For each of 9 crystals of two elements, the transverse speed of sound and bulk modulus were calculated with PW91 using SIESTA 5.4.2 and are given in the table below.

```
crystal    structure  transverse speed of sound (km/s)  bulk modulus (GPa)
NbC        rock salt                               5.2               301.0
RuSi           P2_13                               3.6               204.8
TaCo3     Cu3Au type                               3.3               253.9
Nb3Si          Pm-3n                               3.2               183.1
SrGa2         P6/mmm                               2.6                40.5
MgW2     cubic Laves                               2.4               171.5
Li2In           Cmcm                               2.3                28.9
InAs     zinc blende                               2.2                49.4
PbSe       rock salt                               1.9                46.9
```

The extremes of bulk modulus are 301.0 GPa for NbC and 28.9 GPa for Li2In. The transverse speed of sound and the bulk modulus tend to rise together. Where the transverse speed of sound is higher, the bulk modulus is mostly higher. SrGa2 departs from the tendency relative to InAs: a higher transverse speed of sound (2.6 km/s against 2.2 km/s) with a lower bulk modulus (40.5 GPa against 49.4 GPa). Li2In also runs against the tendency. Its transverse speed of sound is higher than that of PbSe (2.3 km/s against 1.9 km/s), yet its bulk modulus is lower than that of PbSe (28.9 GPa against 46.9 GPa).